Below are volume per atom and density of states near the Fermi level of 9 crystals that contain tungsten. None of the values is measured. They were computed in SIESTA with optB88-vdW.

```
crystal    structure  volume per atom (Å³)  DOS within 0.2 eV of the Fermi level (states/eV per atom)
WSnSe4          P2/m                 25.23                                                      0.343
TaWSi2Ge2     P4/mmm                 15.32                                                      0.269
W3Te2Se4        P3m1                 23.28                                                      0.385
WC               R3m                 10.67                                                      0.439
TaWN2          P-6m2                 10.71                                                      0.435
WSi2          I4/mmm                 13.98                                                      0.089
TcWO6         P4/mmm                 13.75                                                      0.200
WMoN2          P-3m1                 10.25                                                      0.465
WN           WC type                 10.46                                                      0.527
```

The density of states near the Fermi level spans from 0.089 states/eV per atom for WSi2 to 0.527 states/eV per atom for WN. The volume per atom and the density of states near the Fermi level tend to move in opposite directions. Crystals with a larger volume per atom mostly have a lower density of states near the Fermi level. Not every pair fits. For WSnSe4, the volume per atom is 25.23 Å³, larger than the 13.98 Å³ of WSi2. Its density of states near the Fermi level of 0.343 states/eV per atom is higher than the 0.089 states/eV per atom of WSi2. A mean density of states near the Fermi level of 0.476 states/eV per atom holds for the 3 crystals that contain nitrogen. The remaining ones average 0.288 states/eV per atom.